# Calculated mean nearest-neighbour distance, maximum atomic spin moment and formation energy of crystals that contain iron

This table covers 12 crystals that contain iron. The columns give mean nearest-neighbour distance, maximum atomic spin moment and formation energy, calculated with rev-vdW-DF2 in VASP.

| crystal | structure | mean nearest-neighbour distance (Å) | max. spin moment of an atom (μB) | formation energy (eV/atom) |
|---|---|---|---|---|
| Ca2FeClO3 | P4/nmm | 2.18 | 3.4 | -2.4532 |
| CdFeO2 | P4/mmm | 2.07 | 2.9 | -1.0346 |
| FeNiCl4 | C2/m | 2.41 | 3.5 | -0.7919 |
| FeCuSO | P4/nmm | 2.16 | 3.4 | -0.5130 |
| CrFeI4 | Cm | 2.79 | 3.6 | -0.4377 |
| FeI2 | CdI2 type | 2.80 | 3.4 | -0.3633 |
| FePbCO2 | P4/mmm | 2.08 | 1.9 | -0.1691 |
| ZnFeTe2 | P-4m2 | 2.66 | 2.7 | -0.0220 |
| FeTe | NiAs type | 2.59 | 1.7 | 0.0308 |
| FeNi | CsCl type | 2.45 | 2.7 | 0.1041 |
| FeBPN | P-6m2 | 1.82 | 1.2 | 0.1950 |
| FeAgH4 | Cmmm | 1.71 | 1.8 | 0.3326 |

Sorted by formation energy, the crystals show a mostly falling maximum atomic spin moment. A crystal with a higher formation energy usually has a smaller maximum atomic spin moment. Compare CrFeI4 and Ca2FeClO3. For CrFeI4, the formation energy is -0.4377 eV/atom, for Ca2FeClO3 it is -2.4532 eV/atom. So the formation energy of CrFeI4 is higher. But the maximum atomic spin moment of CrFeI4, 3.6 μB, is larger than that of Ca2FeClO3, 3.4 μB.